# Table of band gaps: crystals of space group R-3m that contain germanium

This table covers 6 crystals of space group R-3m that contain germanium. Their band gaps come from WC calculations run in FLEUR MaX-R8.1. The crystal structures were relaxed beforehand with PBE. The mean atomic mass column is derived from each formula rather than computed.

| crystal | mean atomic mass (u) | band gap (eV) |
|---|---|---|
| Si3Ge3N8 | 30 | 1.5 |
| Si2Ge3SnN8 | 36 | 1.2 |
| ZnGeN2 | 42 | 0.6 |
| TaNbGe2 | 105 | 0.0 |
| ZnGeTe2 | 98 | 0.0 |
| GeSnSe2 | 87 | 0.0 |

For the rest of the table the mean band gap is 0.0 eV, compared with 1.1 eV for the 3 crystals that contain nitrogen. Crystals with a larger band gap mostly have a lower mean atomic mass.